### Calculated band gap and maximum atomic spin moment for crystals that contain manganese

Below you will find 8 crystals that contain manganese. Their band gap and maximum atomic spin moment were calculated with PBEsol+U, and SIESTA 5.4.2 was the program used. As a preparation step, all crystal structures were relaxed with PBEsol. The column with the mean atomic mass is worked out from the formula and is not an output of the calculations.

```
crystal  structure  band gap (eV)  max. spin moment of an atom (μB)  mean atomic mass (u)
K2MnF4      I4/mmm           3.56                               4.6                  29.9
MnAl2O4     spinel           3.27                               4.6                  24.7
MnZnO3         R-3           2.26                               2.8                  33.7
Li2MnF5       C2/c           1.94                               3.7                  20.5
MnGa2O4     spinel           1.87                               4.7                  36.9
MnNiO3         R-3           1.76                               2.9                  32.3
BaMnO3    P6_3/mmc           1.46                               3.0                  48.1
MnSnO3         R-3           0.79                               4.5                  44.3
```

Next, compare band gap and mean atomic mass. In this table, a larger band gap usually goes along with a lower mean atomic mass. Not every pair follows it. Compare K2MnF4 and Li2MnF5: the band gap of K2MnF4 is 3.56 eV, that of Li2MnF5 is 1.94 eV, but for the mean atomic mass we find 29.9 u for K2MnF4 and 20.5 u for Li2MnF5, so the mean atomic mass of K2MnF4 is higher.